Computed density of states near the Fermi level and work function for a set of films with (110) faces

Here you find 8 films with (110) faces with their density of states near the Fermi level and work function, each calculated with LDA in Quantum ESPRESSO 7.5. The crystal structures were relaxed with PBE before these calculations.

| crystal | crystal structure | film | DOS within 0.2 eV of the Fermi level (states/eV per atom) | work function (eV) |
|---|---|---|---|---|
| TaNbC2(110) | P4/mmm | 11.2 Å | 0.37 | 3.996 |
| HfN(110) | rock salt | 19.3 Å | 0.39 | 3.914 |
| NiSi(110) | P2_13 | 9.6 Å | 0.43 | 4.944 |
| AgPb(110) | CsCl type | 15.5 Å | 0.46 | 4.300 |
| Hf2Ta5B7(110) | – | 11 Å, Hf at the surface | 0.47 | 3.978 |
| In(110) | I4/mmm | 19.5 Å | 0.54 | 4.234 |
| ScAg(110) | CsCl type | 7.3 Å | 1.26 | 3.776 |
| Nb(110) | bcc | 14.0 Å | 1.43 | 4.748 |

Of all entries, NiSi(110) shows the largest work function (4.944 eV) and ScAg(110) the smallest (3.776 eV). Knowing the work function of a crystal here tells you little about its density of states near the Fermi level.